# Computed maximum atomic spin moment and Fermi velocity for crystals that contain selenium

Values for maximum atomic spin moment and Fermi velocity of 7 crystals that contain selenium come from LDA calculations run in GPAW. The crystal structures used here were relaxed with PBE first.

```
crystal	max. spin moment of an atom (μB)	mean Fermi velocity (×10⁵ m/s)
Mn2TeSe (P3m1)	4.219	1.5
Mn2TeSe (P-6m2)	3.844	3.0
MnCuSe2 (P3m1)	3.803	3.6
FeSe (NiAs type)	2.070	2.8
NaVSe2 (R-3m)	1.843	0.9
VSe (NiAs type)	1.748	2.0
CoCuSe2 (P3m1)	0.825	3.2
```

The maximum atomic spin moment says little about the Fermi velocity here. At 3.6 ×10⁵ m/s, the Fermi velocity of MnCuSe2 is the highest here. The Fermi velocity of NaVSe2, 0.9 ×10⁵ m/s, is the lowest.